## Lattice parameter a and Fermi velocity across crystals with the rock-salt structure

The table below lists the lattice parameter a and Fermi velocity of 6 crystals with the rock-salt structure, calculated with r2SCAN in the unnamed code. Unlike the other columns, the mean atomic mass is not computed but simply read off from the formula.

```
crystal  a (Å)  mean atomic mass (u)  mean Fermi velocity (×10⁵ m/s)
GaBi      5.93                 139.4                           12.45
GaSb      5.74                  95.7                           11.60
GaAs      5.33                  72.3                            9.23
AlAs      5.26                  51.0                            7.43
GaP       5.12                  50.3                            8.08
AlP       5.05                  29.0                            6.42
```

- In general, where the Fermi velocity is higher, the mean atomic mass is higher too, with some exceptions.
- It does not hold for GaP and AlAs. Here the crystal with the higher Fermi velocity, GaP (8.08 ×10⁵ m/s against 7.43 ×10⁵ m/s), is also the one whose mean atomic mass is lower (50.3 u against 51.0 u).
- Looking at the Fermi velocity, AlP is at the low end of the table with 6.42 ×10⁵ m/s and GaBi at the high end with 12.45 ×10⁵ m/s.
- In the series GaP 8.08 ×10⁵ m/s, GaAs 9.23 ×10⁵ m/s, GaSb 11.60 ×10⁵ m/s, GaBi 12.45 ×10⁵ m/s, only one element changes, moving down its group, and the Fermi velocity goes up at every step.